VASP calculations at the LDA level supplied the net spin moment per atom and density of states near the Fermi level of the 11 crystals of four elements collected here. The structures themselves come from an earlier relaxation with r2SCAN.

| crystal | structure | net moment per atom (μB) | DOS within 0.2 eV of the Fermi level (states/eV per atom) |
|---|---|---|---|
| V2Co4Si3Ge | Amm2 | 0.000 | 0.90 |
| Ba2NbRuO6 | P4/mmm | 0.071 | 0.41 |
| In2CuSnO6 | P-6m2 | 0.100 | 0.25 |
| Ti2FeCoSb2 | R3m | 0.150 | 1.08 |
| ZrRuPb2O6 | Fm-3m | 0.180 | 0.43 |
| Sc2Zn4FeGe2 | I4/mmm | 0.182 | 0.53 |
| SrTiBi2O6 | P4/mmm | 0.193 | 0.84 |
| Ti3CrCN3 | Cm | 0.198 | 0.31 |
| Ti2MnCoSb2 | R3m | 0.327 | 0.93 |
| TiV2RuO6 | R3 | 0.404 | 0.63 |
| VCuCl2F | P2/m | 0.600 | 0.54 |

Across the table, densities of states near the Fermi level run from 0.25 states/eV per atom for In2CuSnO6 to 1.08 states/eV per atom for Ti2FeCoSb2. There is no obvious trend linking net spin moment per atom to density of states near the Fermi level among these crystals.